We worked through 7 crystals with the zinc-blende structure in VASP, computing the lattice parameter a and density of each with BEEF-vdW, and the results went into the table below.

| crystal | a (Å) | density (g/cm³) |
|---|---|---|
| HgSe | 6.345 | 7.272 |
| GaSb | 6.259 | 5.187 |
| HgS | 6.061 | 6.938 |
| GaAs | 5.780 | 4.975 |
| BeTe | 5.687 | 4.934 |
| GaP | 5.519 | 3.977 |
| BAs | 4.827 | 5.063 |

The largest lattice parameter a in the table belonged to HgSe (6.345 Å), and the smallest lattice parameter a belonged to BAs (4.827 Å). There was a rough trend: a higher density tended to come with a larger lattice parameter a. One exception was BAs against BeTe. BAs had the higher density (5.063 g/cm³ against 4.934 g/cm³), yet its lattice parameter a was smaller, 4.827 Å against 5.687 Å. Swapping one element for the next one down its group, as in GaP 5.519 Å, GaAs 5.780 Å, GaSb 6.259 Å, raised the lattice parameter a at each step.